Films that contain tellurium: band gap and electron affinity

I ran PBE+D3(BJ) calculations in CP2K on 7 films that contain tellurium, and the table below collects their band gap and electron affinity. Structures had been relaxed with PBEsol prior to these runs.

```json
[
  {"crystal": "ZnTe(10-10)", "crystal structure": "wurtzite", "film": "14.8 Å", "band gap (eV)": 1.61, "electron affinity (eV)": 3.5},
  {"crystal": "Sr2Li2TeC(100)", "crystal structure": "Pmn2_1", "film": "8.2 Å", "band gap (eV)": 0.30, "electron affinity (eV)": 2.0},
  {"crystal": "InTe(010)", "crystal structure": "C2/m", "film": "4.5 Å", "band gap (eV)": 0.78, "electron affinity (eV)": 4.3},
  {"crystal": "HgZnTe2(11-20)", "crystal structure": "R3m", "film": "4.4 Å", "band gap (eV)": 1.70, "electron affinity (eV)": 3.4},
  {"crystal": "KAgTe(100)", "crystal structure": "P4/nmm", "film": "7.1 Å", "band gap (eV)": 0.91, "electron affinity (eV)": 2.5},
  {"crystal": "LiAgTe(110)", "crystal structure": "half-Heusler", "film": "4.6 Å", "band gap (eV)": 1.48, "electron affinity (eV)": 2.9},
  {"crystal": "Hg5Te4Se(010)", "crystal structure": "Cm", "film": "6.8 Å", "band gap (eV)": 0.88, "electron affinity (eV)": 3.8}
]
```

Across this table, knowing the band gap says little about the electron affinity.